This table brings together 12 crystals that contain tungsten and reports their density and mean nearest-neighbour distance, which we compute with SevenNet-l3i5 in SevenNet. The formula alone determines the mean atomic mass, so this column is not a calculated result.

```
crystal   structure  mean atomic mass (u)  density (g/cm³)  mean nearest-neighbour distance (Å)
WGeO5          I4mm                 48.07             4.77                                 1.83
Ti2VWO8        Cmmm                 38.21             5.72                                 1.97
HfWO5        Pmn2_1                 63.19             7.14                                 1.92
WMoSi4       P4/mmm                 65.36             7.95                                 2.61
Ta2WMoP4       P3m1                 95.70            10.36                                 2.49
W3Si4Ge2       Fmm2                 89.90            10.47                                 2.65
ZrWC           P3m1                 95.69            10.89                                 2.17
WSiGe        P3_212                 94.85            10.93                                 2.59
ZrTiW3C5        R3m                 75.07            11.36                                 2.18
TiW       CsCl type                115.85            12.07                                 2.75
NbW            Cmme                138.37            13.42                                 2.76
HfW5N6        P-31m                 98.48            15.63                                 2.21
```

Crystals with a higher mean atomic mass tend to have a larger mean nearest-neighbour distance as well. Compare ZrWC with WMoSi4: the mean atomic mass of ZrWC, 95.69 u, exceeds that of WMoSi4, 65.36 u, yet the mean nearest-neighbour distance of ZrWC, 2.17 Å, is smaller than the 2.61 Å of WMoSi4. The mean nearest-neighbour distance ranges from 1.83 Å for WGeO5 to 2.76 Å for NbW.